Calculated with PET-OMat-S in UPET, the mean nearest-neighbour distance, elastic constant C44 and Young's modulus of 11 crystals of space group P-3m1 are collected in the table below.

```
crystal,mean nearest-neighbour distance (Å),C44 (GPa),Young's modulus (GPa)
Cs2BaTiS4,2.98,17,19.70
CaMg2As2,2.75,38,85.35
MnCo2RuPb2,2.67,36,108.90
CoCu5Sn6,2.62,44,79.25
KIrS2,2.61,28,100.25
Ni5Te8,2.61,27,74.23
Co3Ni2Ir,2.50,92,279.71
Zr4Sn2CN,2.50,83,179.24
Al2Co,2.46,48,134.38
Gd2O3,2.33,68,106.52
Nb2N3,1.86,147,421.28
```

- Of all entries, Nb2N3 shows the highest Young's modulus and Cs2BaTiS4 the lowest, with 421.28 GPa and 19.70 GPa respectively.
- In general, a higher Young's modulus goes with a higher elastic constant C44 in this table.
- With a Young's modulus of 108.90 GPa, MnCo2RuPb2 exceeds CoCu5Sn6 (79.25 GPa) in this respect, yet the elastic constant C44 of MnCo2RuPb2, 36 GPa, is lower than that of CoCu5Sn6, 44 GPa.

Some of these crystals exist only on paper, and calculations like these do not tell whether all of them can be made.